Computed data for point defects in crystals that contain tin: distance to the site's neighbours, substitution energy and change in volume per atom

Listed below are the distance to the site's neighbours, substitution energy and change in volume per atom of 11 point defects in crystals that contain tin. All values were calculated with PBEsol in VASP 6.6.1.

| crystal | crystal structure | defect | mean distance to neighbours (Å) | substitution energy (eV) | change in volume (%) |
|---|---|---|---|---|---|
| Si6SnC | P1 | Mg-doped, cell of 32 atoms | 2.7334 | −0.24 | −2.037 |
| Sn2TeS | R-3m | Cu-doped, cell of 28 atoms | 2.7299 | 1.04 | −1.885 |
| Sn2TeS3 | R-3m | Bi-doped, cell of 24 atoms | 3.0911 | 0.94 | −0.949 |
| Si4SnC | P3m1 | N-doped, −1.6% biaxial strain in the (0001) plane, cell of 24 atoms | 2.1328 | −0.80 | −0.687 |
| Si2GeSn | P-4m2 | P-doped, cell of 32 atoms | 2.3631 | 0.54 | −0.641 |
| Mg2SiSnN4 | I-4 | Zn-doped, cell of 32 atoms | 2.0489 | 1.44 | −0.541 |
| ZnCdSn2O6 | R3 | Ta-doped, cell of 40 atoms | 2.0118 | −3.19 | 0.747 |
| MgCdSn2P4 | I-4 | In-doped, cell of 32 atoms | 2.5634 | 0.56 | 1.018 |
| Si3Sn3N8 | P-6 | Ga-doped, cell of 28 atoms | 1.9182 | 3.08 | 2.349 |
| Mg4GeSn | P4/mmm | Sb-doped, cell of 24 atoms | 2.9700 | −0.09 | 2.518 |
| Cu2ZnSnS4 | I-42m | Ca-doped, cell of 32 atoms | 2.6250 | −1.70 | 2.930 |

Across the table, the substitution energy gives no clear indication of the change in volume per atom. The substitution energy ranges from −3.19 eV for Ta-doped ZnCdSn2O6 to 3.08 eV for Ga-doped Si3Sn3N8.